### Calculated density and volume per atom of crystals that contain sulfur

Using VASP with PBEsol, we calculated the density and volume per atom of 13 crystals that contain sulfur. Here are the numbers. We list the mean atomic mass for reference. It is taken from the formula rather than computed.

```
crystal         structure  mean atomic mass (u)  density (g/cm³)  volume per atom (Å³)
RuS2                 Pa-3                    55             6.32                  14.5
TiAg2S3             P-3m1                    60             5.70                  17.5
Mg2BeS3              Imm2                    26             2.19                  19.4
CdS             NiAs type                    72             5.96                  20.1
CaGeS3   cubic perovskite                    42             3.32                  20.9
SnS2             fluorite                    61             4.66                  21.7
LaBiS2O            P4/nmm                    86             6.38                  22.3
BiS2               P2_1/c                    91             6.47                  23.4
CdS              P6_3/mmc                    72             5.07                  23.6
BiS2                  P-1                    91             6.39                  23.7
Bi2S3                Pnma                   103             7.04                  24.3
Pb2S3               Pm-3m                   102             6.42                  26.4
Tl2S            CdI2 type                   147             8.36                  29.2
```

The largest volume per atom in the table belongs to Tl2S (29.2 Å³), and the smallest to RuS2 (14.5 Å³). Broadly speaking, the crystals whose volume per atom is larger are also the ones whose mean atomic mass is higher. One exception is Mg2BeS3 compared with RuS2: Mg2BeS3 has the larger volume per atom of the two (19.4 Å³ against 14.5 Å³), yet its mean atomic mass is lower (26 u against 55 u).